Crystals that contain gallium and their calculated mean nearest-neighbour distance and density

The table gives the mean nearest-neighbour distance and density calculated for 15 crystals that contain gallium. The calculations were performed with UPET at the PET-OMat-S level. No calculation is involved in the mean atomic mass, which is fixed by the formula of each compound.

```
crystal         structure  mean nearest-neighbour distance (Å)  mean atomic mass (u)  density (g/cm³)
Ga3Rh          Cu3Au type                                2.794                  78.0             8.40
GaPt6Sn            P4/mmm                                2.790                 169.9            17.61
ScGa2Mo              Pmm2                                2.789                  70.1             6.69
LaGa4In2             Cmm2                                2.726                  92.5             6.60
Ga2Ni9Ge            P-3m1                                2.520                  61.7             8.99
Ga2SbP               P3m1                                2.471                  73.0             4.78
GaIn2FeS6           P-6m2                                2.434                  54.8             4.37
GaAlP2               P2/m                                2.314                  39.7             3.09
Sc3GaIn2N6           C2/m                                2.241                  43.2             6.10
Ga3In2N5             R-3m                                2.213                  50.9             7.62
Sc8Al2GaInN12         P-1                                2.187                  31.9             4.81
Ga3AlN4              R-3m                                2.103                  36.5             6.43
Al4Ga4P3N5             Pm                                2.009                  34.4             3.98
LiGaPdF6            P-31c                                1.973                  33.0             4.59
Al7GaN8              P3m1                                1.909                  23.2             3.57
```

Crystals with a larger mean nearest-neighbour distance tend to have a higher mean atomic mass as well. Contrary to this tendency, GaAlP2 has a larger mean nearest-neighbour distance than Ga3In2N5 (2.314 Å against 2.213 Å), while its mean atomic mass is lower (39.7 u against 50.9 u). Nearly the same mean nearest-neighbour distance is calculated for Ga3Rh (2.794 Å) and GaPt6Sn (2.790 Å), while the values of the mean atomic mass, 78.0 u and 169.9 u, are clearly different.

Whether all of these crystals can actually be prepared is not shown by calculations of this type, and some of them exist only as theoretical structures.